# The mean nearest-neighbour distance and formation energy of crystals that contain oxygen

We calculated the mean nearest-neighbour distance and formation energy of 13 crystals that contain oxygen with r2SCAN, using VASP 6.6.1, and collect the results here. Keep in mind that such calculations say nothing about whether every one of these crystals can be made, and some are known only from theory.

```
crystal,mean nearest-neighbour distance (Å),formation energy (eV/atom)
MgCd7O8 (Cm),2.13,-1.39
Na4GeO3 (Cc),2.07,-1.62
CdMoSnO6 (P312),1.99,-1.78
TaFePb2O6 (Pmm2),2.02,-2.05
AlBiO3 (R3c),1.96,-2.34
Li2NbVO6 (Fm-3m),2.03,-2.49
ZrNb2GeO8 (I-42m),1.93,-2.74
ScNb2VO8 (C222),1.99,-3.07
Ta2O5 (Pmmn),1.92,-3.10
CaZrHfPbO6 (R3m),2.10,-3.18
Mg3Hf2O7 (Cmc2_1),2.01,-3.38
LaScTaNbO8 (I-4),1.96,-3.42
Gd2O3 (P-3m1),2.31,-3.74
```

In this table, MgCd7O8 has the highest formation energy, at −1.39 eV/atom, and Gd2O3 the lowest, at −3.74 eV/atom. In this table there is no clear relation between the formation energy and the mean nearest-neighbour distance.